Calculated values of surface energy and mean nearest-neighbour distance for 20 films that contain silicon follow. Method: PET-OMat-S, program: UPET 0.3.1.

| crystal | crystal structure | film | surface energy (J/m²) | mean nearest-neighbour distance (Å) |
|---|---|---|---|---|
| YTiSi(100) | P4/nmm | 8.1 Å | 1.5 | 2.7123 |
| WSiGe(110) | I4mm | 6.9 Å | 1.7 | 2.5896 |
| Mn2CdSi(110) | P4/mmm | 5.8 Å | 1.1 | 2.5387 |
| VReSi4(100) | C2/m | 15.4 Å | 2.2 | 2.5318 |
| TiTaSi2(11-20) | R-3m | 7.2 Å | 1.8 | 2.5099 |
| ZrTiSi4(001) | C2/m | 7.2 Å | 1.6 | 2.5054 |
| TiTaSi4(100) | Pmma | 3.6 Å | 1.6 | 2.4854 |
| TiSi(100) | Pnma | 9.8 Å | 2.3 | 2.4706 |
| Ru5Si3(100) | Pbam | 5.2 Å | 2.4 | 2.4431 |
| TiPdSi2(010) | P2_1/m | 5.3 Å | 1.3 | 2.4371 |
| TiRuSi(001) | Pnma | 3.6 Å | 2.2 | 2.4133 |
| TiNiSi2(100) | Pmn2_1 | 5.7 Å | 1.4 | 2.4128 |
| AlIr2Si2(10-10) | P-3m1 | 10.7 Å | 1.6 | 2.4020 |
| FeMoSi2(001) | P2_1 | 14.0 Å | 2.4 | 2.3576 |
| Ti2CoNiSi2(100) | Pmn2_1 | 3.7 Å | 2.2 | 2.3225 |
| Ni3Si(311) | Cu3Au type | 6.3 Å | 2.2 | 2.2809 |
| Si6Ge3C(010) | Cm | 3.8 Å | 1.0 | 2.1483 |
| Si3GeSnC3(11-20) | P3m1 | 5.0 Å | 1.1 | 1.9152 |
| TaSiC2(11-20) | R3m | 4.8 Å | 1.9 | 1.8961 |
| Mg2SiSnN4(100) | I-4 | 9.5 Å | 2.7 | 1.8713 |

YTiSi(100) has the largest mean nearest-neighbour distance in the table, 2.7123 Å, and Mg2SiSnN4(100) the smallest, 1.8713 Å. Knowing the surface energy of an entry says little about its mean nearest-neighbour distance in this table.